## Crystals of space group R-3 that contain bismuth, calculated maximum atomic spin moment, lattice parameter c and band gap on the k-point mesh

Calculations with PBE+U in VASP gave the maximum atomic spin moment, lattice parameter c and band gap on the k-point mesh of 6 crystals of space group R-3 that contain bismuth, which are listed here. Gaps under 0.1 eV are given as zero.

| crystal | max. spin moment of an atom (μB) | c (Å) | gap on the k-point mesh (eV) |
|---|---|---|---|
| SrNi2Bi2O8 | 1.8 | 23.066 | 0.28 |
| CoAgBiO4 | 2.6 | 27.381 | 0.00 |
| BaCo2Bi2O8 | 2.7 | 25.075 | 0.00 |
| SrMn2Bi2O8 | 3.0 | 31.020 | 0.85 |
| BaMn2Bi2O8 | 3.0 | 31.172 | 0.86 |
| EuPt5Bi | 6.7 | 31.759 | 0.00 |

The lattice parameter c is mostly larger where the maximum atomic spin moment is larger, though not in every case. BaCo2Bi2O8 and CoAgBiO4 run against this tendency: BaCo2Bi2O8 has the larger maximum atomic spin moment (2.7 μB against 2.6 μB), yet its lattice parameter c is smaller (25.075 Å against 27.381 Å). The largest lattice parameter c in the table belongs to EuPt5Bi, at 31.759 Å. The smallest lattice parameter c belongs to SrNi2Bi2O8, at 23.066 Å.